## Films with (10-10) faces and their minimum direct gap, ionisation energy and electron affinity

So far, 11 films with (10-10) faces have been calculated with PBE in PySCF 2.15.1, and their minimum direct gap, ionisation energy and electron affinity are listed in the table. All structures come from an earlier relaxation with PBEsol.

```
crystal          crystal structure                     film  minimum direct gap (eV)  ionisation energy (eV)  electron affinity (eV)
AlN(10-10)                wurtzite                   16.2 Å                    2.982                     5.6                    2.75
BP(10-10)                 wurtzite                    5.5 Å                    1.758                     5.6                    4.56
ZnSe(10-10)                      –  10 Å, Se at the surface                    1.834                     5.5                    3.71
Cd3Te2S(10-10)                   –   12 Å, S at the surface                    1.147                     5.5                    4.31
Cd3Te2Se(10-10)                  –  12 Å, Se at the surface                    1.287                     5.5                    4.16
GaP(10-10)                wurtzite                   10.0 Å                    1.564                     5.3                    3.87
CdTe(10-10)                      –  12 Å, Te at the surface                    1.410                     5.2                    3.83
Zn3TeSe2(10-10)                  –  10 Å, Te at the surface                    1.220                     4.8                    3.53
Sn3Te2Se(10-10)              P-3m1                    7.6 Å                    0.494                     4.5                    4.09
GaSb(10-10)                      –  11 Å, Sb at the surface                    0.661                     4.4                    3.95
K2HgAs(10-10)             P6_3/mmc                    9.0 Å                    0.296                     2.3                    2.15
```

In general, the ionisation energy is higher where the minimum direct gap is larger, with some exceptions. The trend does not hold for CdTe(10-10) and Cd3Te2S(10-10). Although CdTe(10-10) has the larger minimum direct gap (1.410 eV against 1.147 eV), its ionisation energy is lower: 5.2 eV against 5.5 eV. For minimum direct gap, the range runs from 0.296 eV for K2HgAs(10-10) up to 2.982 eV for AlN(10-10).